Calculated Poisson's ratio and density for crystals that contain ruthenium

The table below covers 11 crystals that contain ruthenium. Its columns give the Poisson's ratio and density. None of these values was measured. They come from SevenNet-l3i5 calculations in SevenNet.

| crystal | structure | Poisson's ratio | density (g/cm³) |
|---|---|---|---|
| Sc2CoRuO6 | C2/m | 0.339 | 5.0 |
| Sr3ZrRuO7 | I4mm | 0.290 | 5.4 |
| Sr2RuSnO6 | C2/m | 0.362 | 6.1 |
| Ba2ZrRuO6 | Fm-3m | 0.286 | 6.5 |
| NiRuSi2 | P2_1 | 0.367 | 7.3 |
| NiRuSiGe | Pmn2_1 | 0.355 | 7.9 |
| Ti2RuMo | P4/mmm | 0.380 | 8.0 |
| CoNi2Ru | Cc | 0.350 | 10.0 |
| TiTaRu2 | P4/mmm | 0.413 | 11.7 |
| TaNb2Ru2W | P4mm | 0.432 | 12.6 |
| HfRu2W | Pmmm | 0.451 | 14.3 |

Of all crystals here, HfRu2W has the highest Poisson's ratio: 0.451. Ba2ZrRuO6 has the lowest Poisson's ratio: 0.286. Crystals with a higher density tend to have a higher Poisson's ratio as well. CoNi2Ru and NiRuSi2 break the pattern. CoNi2Ru has the higher density, at 10.0 g/cm³ against 7.3 g/cm³. Its Poisson's ratio, 0.350, is lower than the 0.367 of NiRuSi2. The same happens with Ba2ZrRuO6 and Sc2CoRuO6. Ba2ZrRuO6 has a higher density than Sc2CoRuO6 (6.5 g/cm³ vs. 5.0 g/cm³). But the Poisson's ratio of Ba2ZrRuO6 is lower: 0.286 vs. 0.339. Among the crystals that contain oxygen, 4 in all, the mean Poisson's ratio is 0.319. Among the others it is 0.393.